**Calculated maximum atomic spin moments of crystals that contain cobalt**

I've put the maximum atomic spin moments of 19 crystals that contain cobalt into the table below. The figures come from PBE calculations run in GPAW 26.7.0. Unlike the other values, the mean atomic mass does not depend on the calculations, only on the formula. The calculations don't establish that all of these crystals can be made. Some are purely hypothetical.

```
crystal      structure  mean atomic mass (u)  max. spin moment of an atom (μB)
CoNi3B2             C2                  42.8                               0.4
Co4GeAs          P-6m2                  63.9                               0.5
Al3CoAg2          P3m1                  59.3                               0.6
Co5Si3Ge2       P4/mmm                  52.4                               0.6
Co3Ir         P6_3/mmc                  92.3                               1.5
CoCu3Au2          P2/m                 107.3                               1.6
Co3Cu2            P3m1                  60.8                               1.7
CoRu7            Im-3m                  95.8                               1.7
Co2Rh             C2/m                  73.6                               1.9
Fe2CoNiB2         Fmm2                  41.8                               1.9
Co2PdPt           Pmmm                 104.8                               1.9
CoNiPd2          P-6m2                  82.6                               2.0
Cd3CoS4           Amm2                  65.6                               2.3
Fe7Co            Im-3m                  56.2                               2.5
MnFeCo2           Immm                  57.2                               2.6
FeCo              Amm2                  57.4                               2.7
Fe9Co7           Pm-3m                  57.2                               2.8
Mn2GaTlCo4        R-3m                  77.5                               2.8
Mn3In2Co6Sb      P-3m1                  72.5                               3.1
```

Comparing mean atomic mass with maximum atomic spin moment across these crystals, I find no recognisable pattern.